**The shear modulus, bulk modulus, band gap and density of states near the Fermi level of crystals of space group R-3m**

The table below lists the shear modulus, bulk modulus, band gap and density of states near the Fermi level of 11 crystals of space group R-3m, all calculated with PBE in CP2K 2026.2.

| crystal | shear modulus (GPa) | bulk modulus (GPa) | band gap (eV) | DOS within 0.2 eV of the Fermi level (states/eV per atom) |
|---|---|---|---|---|
| TlCd3 | 4.00 | 30.8 | 0.00 | 0.35 |
| AlGa | 9.14 | 60.0 | 0.00 | 0.41 |
| Sb | 22.66 | 33.1 | 0.00 | 0.07 |
| NiPdSi4 | 22.86 | 132.9 | 0.00 | 0.34 |
| Ni3SnPbS2 | 27.11 | 60.9 | 0.00 | 0.53 |
| Al2PN | 44.36 | 140.2 | 0.00 | 0.20 |
| Al2AsP | 50.63 | 90.6 | 0.00 | 0.32 |
| TiTaGe2 | 51.45 | 128.5 | 0.00 | 0.62 |
| ZrTaGe2 | 58.52 | 129.6 | 0.00 | 0.55 |
| Ta2CS | 96.76 | 205.6 | 0.00 | 0.34 |
| ScTaC2 | 178.87 | 238.0 | 0.00 | 0.14 |

- ScTaC2 has the highest bulk modulus in the table, 238.0 GPa, and TlCd3 the lowest bulk modulus, 30.8 GPa.
- Where the bulk modulus is higher, the shear modulus is usually higher as well.
- One pair that breaks the pattern is NiPdSi4 and Al2AsP. Although NiPdSi4 has a higher bulk modulus (132.9 GPa, compared with 90.6 GPa for Al2AsP), its shear modulus is lower (22.86 GPa, compared with 50.63 GPa).
- Averaged over the 4 crystals that contain tantalum, the bulk modulus is 175.4 GPa. For the others, it is 78.4 GPa.